# Crystals that contain nitrogen: band gaps

Calculated band gaps for 11 crystals that contain nitrogen follow. Method: PBEsol0, program: PySCF 2.15.1. The crystal structures used here had been relaxed with PBEsol. Unlike the other columns, mean atomic mass is fixed by the formula.

| crystal | structure | mean atomic mass (u) | band gap (eV) |
|---|---|---|---|
| BN | wurtzite | 12 | 7.22 |
| LiZnN | half-Heusler | 29 | 2.34 |
| LiCSN | P6_3mc | 16 | 6.34 |
| YScIn2N4 | P3m1 | 52 | 2.33 |
| ScAlN2 | P3m1 | 25 | 5.26 |
| AuCSN | P6_3mc | 64 | 2.55 |
| Sc2AlN3 | P-3m1 | 26 | 2.05 |
| AlN | zinc blende | 20 | 5.19 |
| AlBN2 | P-4m2 | 16 | 4.99 |
| ScAlN2 | P-4m2 | 25 | 4.00 |
| AgCSN | P6_3mc | 41 | 3.69 |

- Of all entries, BN shows the largest band gap (7.22 eV) and Sc2AlN3 the smallest (2.05 eV).
- Crystals with a higher mean atomic mass mostly have a smaller band gap.
- Compare AuCSN and Sc2AlN3: mean atomic mass is 64 u and 26 u, band gap is 2.55 eV and 2.05 eV. So AuCSN has the higher mean atomic mass but the larger band gap.